### Volume per atom and density of states near the Fermi level across crystals of two elements

Here are 12 crystals of two elements with their volume per atom and density of states near the Fermi level. The values come from PBEsol calculations run in VASP.

| crystal | structure | volume per atom (Å³) | DOS within 0.2 eV of the Fermi level (states/eV per atom) |
|---|---|---|---|
| PdF3 | R-3c | 13.120 | 0.72 |
| VW | Cmmm | 14.377 | 0.86 |
| Al4Cu | Ccce | 16.551 | 0.35 |
| V4Ag5 | I4/mmm | 15.333 | 0.64 |
| CuSe | wurtzite | 19.652 | 0.71 |
| Mg7Sn | P-6m2 | 22.478 | 0.46 |
| Hf5Ta | P-62m | 20.882 | 1.18 |
| TaMo2 | Cmcm | 16.016 | 0.45 |
| Al4Ru3 | Cm | 14.540 | 0.56 |
| LiCd7 | P-6m2 | 20.113 | 0.28 |
| NaSb | P6_3/mmc | 35.622 | 0.70 |
| AlCu5 | P-62m | 11.768 | 0.29 |

- Volume per atom and density of states near the Fermi level don't follow each other in any obvious way here.
- Splitting the table: 3 crystals contain aluminium, and their mean density of states near the Fermi level is 0.40 states/eV per atom, against 0.67 states/eV per atom for the remaining ones.
- Hf5Ta has the highest density of states near the Fermi level in the table at 1.18 states/eV per atom, and LiCd7 the lowest at 0.28 states/eV per atom.